Computed minimum direct gaps for a set of crystals of two elements

For 14 crystals of two elements, the minimum direct gaps were calculated with LDA using FLEUR, and the results are given below. Prior to these calculations, all structures were relaxed with rev-vdW-DF2. Unlike the other columns, the mean atomic mass is determined by the composition alone and does not come from the calculations.

| crystal | structure | minimum direct gap (eV) | mean atomic mass (u) |
|---|---|---|---|
| GeSe | R3m | 0.4 | 75.8 |
| InI | Cmcm | 1.1 | 120.9 |
| SnS2 | P6_3mc | 1.2 | 60.9 |
| ZnI2 | R-3m | 1.7 | 106.4 |
| PbI2 | Cmce | 2.1 | 153.7 |
| TlF | P4/nmm | 2.7 | 111.7 |
| PbCl2 | CdI2 type | 2.8 | 92.7 |
| PbCl2 | Cmce | 2.9 | 92.7 |
| PbCl2 | P6_3mc | 2.9 | 92.7 |
| GeF2 | rutile | 2.9 | 36.9 |
| SrO | P4/nmm | 3.1 | 51.8 |
| LiBr | I4/mmm | 4.5 | 43.4 |
| LiF | I4/mmm | 6.9 | 13.0 |
| BN | zinc blende | 8.7 | 12.4 |

- In general, a larger minimum direct gap goes with a lower mean atomic mass in this table, although the relation does not hold for every pair.
- An exception to this tendency is TlF: its minimum direct gap is larger than that of GeSe (2.7 eV against 0.4 eV), yet its mean atomic mass is higher (111.7 u against 75.8 u).
- The largest minimum direct gap in the table is found for BN (8.7 eV), the smallest for GeSe (0.4 eV).